**Point defects in crystals that contain carbon: substitution energy and density of states near the Fermi level**

The following table collects substitution energy and density of states near the Fermi level for 9 point defects in crystals that contain carbon. These are calculated values, obtained with PBEsol using VASP 6.6.1.

| crystal | crystal structure | defect | substitution energy (eV) | DOS within 0.4 eV of the Fermi level (states/eV per atom) |
|---|---|---|---|---|
| Si3C | Pm | Al-doped, cell of 24 atoms | -0.6 | 0.13 |
| Hf3TiC4 | Cmmm | Zr-doped, cell of 32 atoms | -0.2 | 0.15 |
| WMoC2 | Pmm2 | N-doped, cell of 32 atoms | -1.4 | 0.15 |
| Nb2WCN2 | Amm2 | Ta-doped, cell of 30 atoms | 0.0 | 0.17 |
| Zr4C3N | R-3m | P-doped, cell of 32 atoms | 0.4 | 0.22 |
| Hf2Ta2NbC5 | C2/m | B-doped, cell of 30 atoms | 0.2 | 0.28 |
| LaC2 | I4/mmm | S-doped, cell of 24 atoms | -1.0 | 0.31 |
| Zr5Al2C3 | R-3m | W-doped, cell of 30 atoms | 0.9 | 0.34 |
| TaNbC2 | Pmma | Sn-doped, cell of 32 atoms | 5.7 | 0.38 |

Among the crystals in the table, Sn-doped TaNbC2 has the highest density of states near the Fermi level (0.38 states/eV per atom), and Al-doped Si3C has the lowest density of states near the Fermi level (0.13 states/eV per atom). If we compare the density of states near the Fermi level with the substitution energy, we see a general tendency for a higher density of states near the Fermi level to come with a higher substitution energy. S-doped LaC2 and Ta-doped Nb2WCN2 are one example that goes against this tendency. S-doped LaC2 has the higher density of states near the Fermi level (0.31 states/eV per atom against 0.17 states/eV per atom), but its substitution energy is lower: -1.0 eV against 0.0 eV. Each defect is neutral, and its energy is calculated for an exchange of atoms with the pure elements.